Formation energy, mean nearest-neighbour distance and density across crystals that contain lutetium

Below you'll find formation energy, mean nearest-neighbour distance and density for 14 crystals that contain lutetium. These are calculated values. I used VASP 6.6.1 with PBEsol. I didn't calculate the mean atomic mass. It's taken from the formula of each crystal.

| crystal | formation energy (eV/atom) | mean atomic mass (u) | mean nearest-neighbour distance (Å) | density (g/cm³) |
|---|---|---|---|---|
| NdLu2YO6 (R32) | -3.554 | 67.9 | 2.17 | 8.22 |
| Lu2YTiO6 (R32) | -3.302 | 58.3 | 2.03 | 7.32 |
| LuScAl2O6 (I-42m) | -3.274 | 37.0 | 1.93 | 6.42 |
| LuYGe2O7 (C2) | -2.692 | 47.4 | 1.84 | 5.73 |
| LuTaPb2O6 (P4/mmm) | -2.311 | 86.6 | 2.17 | 10.16 |
| Lu2Pb2O7 (C2/m) | -2.112 | 79.7 | 2.08 | 8.10 |
| Lu2YN3 (Immm) | -1.999 | 80.1 | 2.35 | 9.92 |
| SrLuCuS3 (Cmcm) | -1.754 | 70.4 | 2.47 | 5.77 |
| Lu2GaInSe6 (P-6m2) | -0.981 | 100.8 | 2.64 | 6.36 |
| Lu2GaPt8Sb (R3m) | -0.698 | 175.2 | 2.72 | 16.52 |
| Lu2NiSi3 (P-6m2) | -0.695 | 82.1 | 2.49 | 8.04 |
| DyLuFe4 (F-43m) | -0.116 | 93.5 | 2.63 | 10.72 |
| Lu2MgC2 (P-3m1) | -0.055 | 79.7 | 2.43 | 8.95 |
| LuY3Zr4Hf8 (P-6m2) | 0.068 | 139.7 | 3.12 | 9.93 |

Mean nearest-neighbour distance and mean atomic mass tend to go together. Where the mean nearest-neighbour distance is larger, the mean atomic mass is usually higher too. SrLuCuS3 and LuTaPb2O6 go against this. SrLuCuS3 has the larger mean nearest-neighbour distance of the two (2.47 Å against 2.17 Å), but its mean atomic mass is lower: 70.4 u against 86.6 u. These calculations do not show whether all of these crystals can be made. Some exist only on paper.